The density of states near the Fermi level and Fermi velocity of 7 crystals that contain gold were obtained from PBE calculations run in FLEUR MaX-R8.1, and the results are tabulated here. The mean atomic mass was obtained from the formula of each crystal, not from the calculations.

| crystal | DOS within 0.2 eV of the Fermi level (states/eV per atom) | mean Fermi velocity (×10⁵ m/s) | mean atomic mass (u) |
|---|---|---|---|
| ScAg2Au (Heusler) | 0.679 | 5.287 | 114 |
| HfAu2 (I4/mmm) | 0.514 | 3.073 | 191 |
| InAuSeS (R3m) | 0.495 | 5.226 | 106 |
| InAu2Sb (P-6m2) | 0.361 | 9.374 | 158 |
| AgAu2Sb (P-6m2) | 0.325 | 10.692 | 156 |
| Ag3Au (Cu3Au type) | 0.275 | 10.479 | 130 |
| Ag3Au (R-3m) | 0.268 | 13.038 | 130 |

The highest density of states near the Fermi level in the table, 0.679 states/eV per atom, was found for ScAg2Au. The lowest, 0.268 states/eV per atom, was found for Ag3Au (R-3m). Crystals with a higher density of states near the Fermi level mostly had a lower Fermi velocity. The tendency did not hold for ScAg2Au and HfAu2. ScAg2Au had a density of states near the Fermi level of 0.679 states/eV per atom and a Fermi velocity of 5.287 ×10⁵ m/s, while HfAu2 had 0.514 states/eV per atom and 3.073 ×10⁵ m/s, so the higher density of states near the Fermi level came with the higher Fermi velocity.